## Computed maximum gap near the Fermi level and change in volume per atom in arsenic-doped crystals

The table below lists the maximum gap near the Fermi level and change in volume per atom of 12 arsenic-doped crystals, which I calculated with r2SCAN in the unnamed plane-wave code.

| crystal | crystal structure | defect | max. gap near the Fermi level (eV) | change in volume (%) |
|---|---|---|---|---|
| Mg2PN3 | Cmc2_1 | As-doped, cell of 36 atoms | 3.15 | 6.319 |
| Ga2O3 | C2/m | As-doped, cell of 30 atoms | 2.14 | 2.539 |
| MgSiO3 | Pnma | As-doped, cell of 40 atoms | 2.08 | 6.422 |
| Mg2ZnSe2S | Cmc2_1 | As-doped, cell of 48 atoms | 2.05 | 0.209 |
| SnP2O7 | P-1 | As-doped, cell of 40 atoms | 1.85 | 2.714 |
| ZnP2 | Pna2_1 | As-doped, cell of 24 atoms | 1.57 | 1.054 |
| Mg2ZnCd2S5 | Imm2 | As-doped, cell of 30 atoms | 1.37 | 1.033 |
| GeSnSeS3 | P1 | As-doped, cell of 36 atoms | 1.14 | −0.217 |
| Ni2SiO4 | spinel | As-doped, cell of 56 atoms | 1.04 | 1.486 |
| AlGaCu2S4 | I-42m | As-doped, cell of 32 atoms | 0.95 | 1.108 |
| Cd3TeSe2 | P3m1 | As-doped, cell of 54 atoms | 0.68 | −0.151 |
| Si3Sn | P-4m2 | As-doped, +1.6% biaxial strain in the (001) plane, cell of 32 atoms | 0.32 | −0.261 |

Where the maximum gap near the Fermi level is larger, the change in volume per atom is mostly larger as well. Compare As-doped Mg2ZnSe2S and As-doped Ni2SiO4. The maximum gap near the Fermi level is 2.05 eV for As-doped Mg2ZnSe2S and 1.04 eV for As-doped Ni2SiO4, the change in volume per atom 0.209 % and 1.486 %. Here the crystal with the larger maximum gap near the Fermi level has the smaller change in volume per atom, contrary to the trend. As-doped Mg2ZnCd2S5 and As-doped AlGaCu2S4 break the tendency too. I get a larger maximum gap near the Fermi level for As-doped Mg2ZnCd2S5 (1.37 eV, compared with 0.95 eV for As-doped AlGaCu2S4), but the change in volume per atom of As-doped Mg2ZnCd2S5 is smaller, at 1.033 % compared with 1.108 %. At one end of the range in maximum gap near the Fermi level stands As-doped Mg2PN3 with 3.15 eV, at the other As-doped Si3Sn with 0.32 eV. With 2.08 eV and 2.05 eV, As-doped MgSiO3 and As-doped Mg2ZnSe2S are almost equal in maximum gap near the Fermi level. Their change in volume per atom, however, is 6.422 % and 0.209 %.